Density of states at the Fermi level and net spin moment per atom of crystals that contain oxygen

For 8 crystals that contain oxygen I computed the density of states at the Fermi level and net spin moment per atom using PBE as implemented in SIESTA 5.4.2. The values are collected below. The mean atomic mass is not a result of the calculations. It follows directly from the formula.

| crystal | structure | DOS at the Fermi level (states/eV per atom) | net moment per atom (μB) | mean atomic mass (u) |
|---|---|---|---|---|
| IrMoO4 | Cmmm | 0.365 | 0.17 | 58.7 |
| Lu2ScTiO6 | I4/m | 0.458 | 0.08 | 53.9 |
| TiTaO4 | Cmmm | 0.515 | 0.12 | 48.8 |
| RbYCr2O6 | P4/mmm | 0.331 | 0.40 | 37.4 |
| RbYV2O6 | P4/mmm | 0.293 | 0.19 | 37.2 |
| YV3O6 | R3 | 0.605 | 0.60 | 33.8 |
| Ca2TiRuO6 | I4/m | 0.260 | 0.20 | 32.5 |
| VO2 | P4_2/mnm | 0.486 | 0.33 | 27.6 |

The net spin moment per atom ranges from 0.08 μB for Lu2ScTiO6 to 0.60 μB for YV3O6. There is a tendency for the mean atomic mass to be lower in crystals whose net spin moment per atom is larger, but it does not hold for every pair. RbYCr2O6 does not fit this: its net spin moment per atom is larger than that of Ca2TiRuO6 (0.40 μB against 0.20 μB), yet its mean atomic mass is higher (37.4 u against 32.5 u). YV3O6 and VO2 likewise break the pattern. Of the two, YV3O6 has the larger net spin moment per atom, 0.60 μB against 0.33 μB for VO2. Even so, the mean atomic mass I obtained for YV3O6, 33.8 u, is higher than the 27.6 u of VO2. I get a mean net spin moment per atom of 0.40 μB for the 3 crystals that contain yttrium and 0.18 μB for the remaining ones.